### Crystals of space group I4/mmm: onset of strong absorption and reflectance at 589 nm

Below are onset of strong absorption and reflectance at 589 nm of 7 crystals of space group I4/mmm, all computed with r2SCAN (shifted to the HSE06 gap) in VASP 6.6.1.

```
crystal     onset of absorption above 10 per μm (eV)  reflectance at 589 nm (%)
BaTa2Bi2O9                                      4.90                       15.7
Ba3PdO4                                         4.51                       13.8
Ge3Te2Se                                        0.78                       76.2
Pb3Te2Se                                        1.62                       58.9
CaTa2Bi2O9                                      4.98                       15.3
Ta2PbBi2O9                                      4.74                       17.3
Ti3Bi4O12                                       4.42                       19.4
```

By and large, the crystals with the higher onset of strong absorption are those with the lower reflectance at 589 nm. Compare BaTa2Bi2O9 with Ba3PdO4. With 4.90 eV, BaTa2Bi2O9 has the higher onset of strong absorption (against 4.51 eV), yet its reflectance at 589 nm of 15.7 % is higher than the 13.8 % of Ba3PdO4. Averaged over the 4 crystals that contain bismuth, the onset of strong absorption is 4.76 eV. Over the remaining crystals it is 2.30 eV.